# Distance to the site's neighbours and maximum gap near the Fermi level in a set of point defects in crystals that contain nitrogen

The table below lists the distance to the site's neighbours and maximum gap near the Fermi level of 10 point defects in crystals that contain nitrogen, as calculated with r2SCAN in the unnamed code.

| crystal | crystal structure | defect | mean distance to neighbours (Å) | max. gap near the Fermi level (eV) |
|---|---|---|---|---|
| Y3AlN4 | R-3m | C-doped, cell of 32 atoms | 2.4444 | 0.341 |
| ZnSiN2 | R3m | O-doped, cell of 28 atoms | 2.0261 | 0.477 |
| Li2MnN2 | P-3m1 | 6.25% C | 2.0094 | 0.646 |
| Si5PbN8 | R-3m | C-doped, cell of 28 atoms | 1.9384 | 0.924 |
| Sc4AlN5 | Immm | 20% O | 2.2584 | 0.960 |
| BaHfN2 | P4/nmm | Ti-doped, cell of 32 atoms | 2.0640 | 1.531 |
| Mg2InPN4 | Pmn2_1 | Hg-doped, cell of 64 atoms | 2.3178 | 1.843 |
| Hf3Ti3N4O6 | Amm2 | F-doped, cell of 48 atoms | 2.1736 | 2.360 |
| Mg2PN3 | Cmc2_1 | In-doped, cell of 48 atoms | 2.3215 | 2.438 |
| GaAlN2 | Cm | 11.1% Sn | 2.1191 | 2.800 |

Within this set, the distance to the site's neighbours does not follow the maximum gap near the Fermi level in any recognizable way. A mean distance to the site's neighbours of 2.2740 Å is found for the 3 entries that contain aluminium, against 2.1215 Å for the rest of the table. The distance to the site's neighbours is largest for C-doped Y3AlN4, with 2.4444 Å, and smallest for C-doped Si5PbN8, with 1.9384 Å.